Table of elastic constant C11, elastic constant C33 and estimated Vickers hardness for crystals of space group R3m that contain tin

Here are 9 crystals of space group R3m that contain tin. For each one we give the elastic constant C11, elastic constant C33 and estimated Vickers hardness, calculated with MACE-MPA-0 in MACE.

```
crystal    C11 (GPa)  C33 (GPa)  estimated Vickers hardness (GPa)
Si4Ge7Sn3     103.79      110.8                               4.2
Si5Sn3        106.79      124.5                               3.9
SiGe7Sn2      107.63      117.3                               4.4
Si9Sn5        112.96      121.7                               4.2
Si5Ge3Sn2     113.48      134.2                               4.8
Si9Sn         137.91      159.6                               6.0
Ge2SnC        141.36      158.8                               5.0
GeSnC3        215.25      334.0                               7.9
Si6GeSnC6     281.47      271.3                              12.4
```

Si6GeSnC6 has the highest elastic constant C11 in the table, at 281.47 GPa. Si4Ge7Sn3 has the lowest elastic constant C11, at 103.79 GPa. Compare the estimated Vickers hardness with the elastic constant C11. On the whole, a higher estimated Vickers hardness comes with a higher elastic constant C11. Si4Ge7Sn3 and Si5Sn3 break the pattern. Si4Ge7Sn3 has the higher estimated Vickers hardness, at 4.2 GPa against 3.9 GPa. Its elastic constant C11, 103.79 GPa, is lower than the 106.79 GPa of Si5Sn3. The mean elastic constant C11 is 212.69 GPa for the 3 crystals that contain carbon. It is 113.76 GPa for all the others.